Below are calculated density and volume per atom for 14 crystals that contain thulium. Method: PBE, program: VASP 6.6.1.

```
crystal	density (g/cm³)	volume per atom (Å³)
TmI4 (Fmmm)	2.9	77.06
TmI4 (C222)	3.4	65.79
Sr4TmSi (Cmmm)	3.1	48.54
TmI4 (P6_3/mmc)	4.8	47.20
TmI4 (F-43m)	4.8	47.15
Sr4TmSi (P-6m2)	3.5	43.39
TmTaSe4 (P4/mmm)	7.8	23.75
Tm2N (C2/m)	10.3	18.87
Tm2GeF2 (P-3m1)	8.1	18.32
TmAuB3 (Cmcm)	7.6	17.41
TmOsH (Cmmm)	12.8	15.60
TmOsH (P4/mmm)	14.4	13.83
LiTmH4 (Cmmm)	4.6	10.76
TmH3 (Cu3Au type)	8.4	8.54
```

TmOsH (P4/mmm) has the highest density in the table at 14.4 g/cm³, and TmI4 (Fmmm) the lowest at 2.9 g/cm³. As a rule, though with exceptions, the volume per atom is smaller where the density is higher.

Compare Tm2N and LiTmH4: Tm2N has a density of 10.3 g/cm³ and LiTmH4 one of 4.6 g/cm³, so Tm2N has the higher density. Its volume per atom is larger, though: 18.87 Å³ for Tm2N, 10.76 Å³ for LiTmH4. Although Tm2N has more room per atom, it is denser than LiTmH4, because its atoms are heavier on average (117.3 u versus 30.0 u). Density is the mean atomic mass divided by the volume per atom, so this accounts for the difference. Mean density: 10.1 g/cm³ for the 4 crystals that contain hydrogen, 5.6 g/cm³ for all others.